The values of c-axis product of resistivity and mean free path and Drude plasma energy below were calculated, not measured. They cover 16 crystals that contain silicon and were obtained with r2SCAN in the unnamed code.

| crystal | structure | c-axis product of resistivity and mean free path (×10⁻¹⁶ Ω m²) | Drude plasma energy (eV) |
|---|---|---|---|
| WMoSiB | P3m1 | 7.973 | 4.83 |
| TaSiC2 | P-6m2 | 8.681 | 6.27 |
| Pt2SiGe | P4/mmm | 9.411 | 6.63 |
| Pt2Si3 | P-3m1 | 10.605 | 7.23 |
| LaNi2Si2 | I4/mmm | 10.784 | 4.62 |
| LaIr2Si2 | I4/mmm | 11.589 | 4.14 |
| LaRuSi3 | I4mm | 12.482 | 4.26 |
| TaSi2C3 | P3m1 | 16.360 | 2.68 |
| TiNbSi | P3m1 | 17.152 | 4.35 |
| TaVSi | P3m1 | 17.767 | 4.24 |
| MgAlSi | P4/nmm | 18.919 | 6.99 |
| WSiC2 | P3m1 | 19.287 | 3.85 |
| HfWSi | I4mm | 22.466 | 3.63 |
| Y2Si | R-3m | 26.525 | 2.68 |
| HfTiSi2 | P4/mmm | 43.154 | 2.20 |
| SrZnSi | P6_3/mmc | 175.410 | 1.73 |

For the c-axis product of resistivity and mean free path, WMoSiB marks the low end of the table and SrZnSi the high end. On the whole, the c-axis product of resistivity and mean free path drops as the Drude plasma energy rises. The tendency does not hold for MgAlSi and LaIr2Si2. MgAlSi has a higher Drude plasma energy (6.99 eV vs. 4.14 eV). Its c-axis product of resistivity and mean free path is nonetheless larger (18.919 ×10⁻¹⁶ Ω m² vs. 11.589 ×10⁻¹⁶ Ω m²).